# Calculated change in volume per atom, distance to the site's neighbours and density of states near the Fermi level for point defects in crystals that contain aluminium

The values in the table are computed ones: the change in volume per atom, distance to the site's neighbours and density of states near the Fermi level of 16 point defects in crystals that contain aluminium, from PBE runs in VASP.

\begin{tabular}{lrrrrr}
\hline
crystal & crystal structure & defect & change in volume (\%) & mean distance to neighbours (Å) & DOS within 0.4 eV of the Fermi level (states/eV per atom) \\
\hline
Hf2Al3Pd & R-3m & Ag-doped, cell of 24 atoms & 0.73 & 2.65 & 0.780 \\
NbAl3Pt2 & Pmc2\_1 & Cu-doped, cell of 24 atoms & -0.41 & 2.74 & 0.499 \\
Ti3AlC2 & P6\_3/mmc & 25\% P & 6.53 & 2.44 & 0.486 \\
Al2NiAgRu & I4mm & Ir-doped, cell of 25 atoms & 0.19 & 2.70 & 0.447 \\
Al3Rh & P4/mmm & Zn-doped, cell of 32 atoms & -0.03 & 2.71 & 0.402 \\
Ti3Al2W3C4 & P-3m1 & 16.7\% Hf & 1.51 & 2.22 & 0.386 \\
Al5InAs6 & P-3m1 & 20\% Pb & 8.28 & 3.18 & 0.369 \\
HfNb3Al2C2 & P3m1 & 25\% Ga & -0.20 & 3.02 & 0.360 \\
Al2CuIr & Pmmm & 6.25\% Si, −3\% biaxial strain in the (100) plane & 0.98 & 2.77 & 0.337 \\
Nb4AlC3 & P6\_3/mmc & 16.7\% Si & -0.51 & 2.99 & 0.328 \\
Al2CuAg & R3m & 25\% Au & 2.26 & 2.82 & 0.318 \\
TaAlSiC & R3m & 25\% Ag & 3.16 & 2.37 & 0.290 \\
AlAg & WC type & 12.5\% Pd & -1.82 & 2.84 & 0.267 \\
AlGaAsN & R3m & Fe-doped, cell of 28 atoms & -4.43 & 1.88 & 0.184 \\
AlInSbP & R3m & Te-doped, cell of 28 atoms & 0.70 & 2.83 & 0.151 \\
AlGaPN & Pmm2 & Se-doped, cell of 32 atoms & 0.95 & 2.45 & 0.070 \\
\hline
\end{tabular}

For this set of crystals there is no obvious connection between the distance to the site's neighbours and the change in volume per atom. Sorted from the largest distance to the site's neighbours to the smallest distance to the site's neighbours, the list starts with Al5InAs6 with 20% Pb at 3.18 Å and ends with Fe-doped AlGaAsN at 1.88 Å.